### Table of crystals that contain antimony with their formation energy, volume per atom and density

The table lists the formation energy, volume per atom and density of 10 crystals that contain antimony, calculated with LDA in CP2K 2026.2. The calculations do not produce the mean atomic mass. It follows from the formula. Calculations of this kind do not show whether all of these crystals can be made, and some of them exist only on paper.

```json
[
  {"crystal": "Mg4SbBr2N", "structure": "I-4m2", "formation energy (eV/atom)": -0.7999, "volume per atom (Å³)": 20.68, "mean atomic mass (u)": 49.10, "density (g/cm³)": 3.94},
  {"crystal": "AlGa3Sb4", "structure": "Cm", "formation energy (eV/atom)": -0.1502, "volume per atom (Å³)": 27.92, "mean atomic mass (u)": 90.40, "density (g/cm³)": 5.38},
  {"crystal": "CuSbBr2F2", "structure": "P4mm", "formation energy (eV/atom)": -1.2701, "volume per atom (Å³)": 18.74, "mean atomic mass (u)": 63.85, "density (g/cm³)": 5.66},
  {"crystal": "GaInSbAs", "structure": "Pm", "formation energy (eV/atom)": -0.1569, "volume per atom (Å³)": 27.73, "mean atomic mass (u)": 95.31, "density (g/cm³)": 5.71},
  {"crystal": "Ga4In2Sb5N", "structure": "P3m1", "formation energy (eV/atom)": 0.0720, "volume per atom (Å³)": 26.89, "mean atomic mass (u)": 94.28, "density (g/cm³)": 5.82},
  {"crystal": "AlGaBi2Sb4", "structure": "I-42m", "formation energy (eV/atom)": 0.1579, "volume per atom (Å³)": 34.34, "mean atomic mass (u)": 125.21, "density (g/cm³)": 6.06},
  {"crystal": "Ge3Sb2Te3Se3", "structure": "C2/m", "formation energy (eV/atom)": -0.0825, "volume per atom (Å³)": 26.07, "mean atomic mass (u)": 98.28, "density (g/cm³)": 6.26},
  {"crystal": "GeSnSb2Te5", "structure": "R3m", "formation energy (eV/atom)": -0.1173, "volume per atom (Å³)": 30.43, "mean atomic mass (u)": 119.21, "density (g/cm³)": 6.50},
  {"crystal": "Bi2Sb2Te3S3", "structure": "R3m", "formation energy (eV/atom)": -0.2751, "volume per atom (Å³)": 27.73, "mean atomic mass (u)": 114.05, "density (g/cm³)": 6.83},
  {"crystal": "BiSbI", "structure": "Cm", "formation energy (eV/atom)": -0.2612, "volume per atom (Å³)": 34.21, "mean atomic mass (u)": 152.55, "density (g/cm³)": 7.41}
]
```

- When we move to crystals whose mean atomic mass is higher, the density mostly becomes higher too.
- The tendency does not hold for AlGaBi2Sb4 and Bi2Sb2Te3S3. Although AlGaBi2Sb4 has a higher mean atomic mass (125.21 u against 114.05 u), its density is lower than that of Bi2Sb2Te3S3 (6.06 g/cm³ against 6.83 g/cm³).
- Although the atoms of AlGaBi2Sb4 are heavier, it is the less dense of the two, because they take up more room: 34.34 Å³ per atom against 27.73 Å³ for Bi2Sb2Te3S3.
- The 3 crystals that contain bismuth have a mean density of 6.77 g/cm³, the others a mean of 5.61 g/cm³.
- Of all entries, BiSbI has the highest density, at 7.41 g/cm³, and Mg4SbBr2N the lowest density, at 3.94 g/cm³.